The following table summarizes the mean nearest-neighbour distance, electron affinity, band gap and ionisation energy of 12 single layers, as calculated with VASP 6.6.1 at the PBE+D3(BJ) level.

```
crystal      mean nearest-neighbour distance (Å)  electron affinity (eV)  band gap (eV)  ionisation energy (eV)
SnC                                         2.08                     3.6           0.92                     4.5
BiSb7Te12                                   3.02                     4.2           0.79                     5.0
SiP                                         2.26                     3.9           1.86                     5.8
Ga2In2TeS3                                  2.46                     4.3           1.15                     5.4
GeC                                         1.88                     2.7           2.10                     4.8
MgZnBr4                                     2.64                     3.6           3.50                     7.1
GaIn5Te3Se3                                 2.65                     4.1           1.50                     5.6
ScAsS3                                      2.39                     4.9           1.36                     6.3
HfTiSe2S2                                   2.50                     5.4           0.00                     5.5
WO2                                         2.05                     5.0           1.44                     6.4
CdGeI4                                      3.01                     3.9           1.97                     5.9
NbBiSe2S2                                   2.52                     5.3           0.29                     5.5
```

On the whole, crystals with a larger band gap are found to have a smaller electron affinity. An exception is found for GaIn5Te3Se3 and SnC. The band gap of GaIn5Te3Se3 is larger (1.50 eV against 0.92 eV), yet its electron affinity is larger (4.1 eV against 3.6 eV). The 3 crystals that contain selenium have a mean band gap of 0.60 eV, compared with 1.68 eV for the others.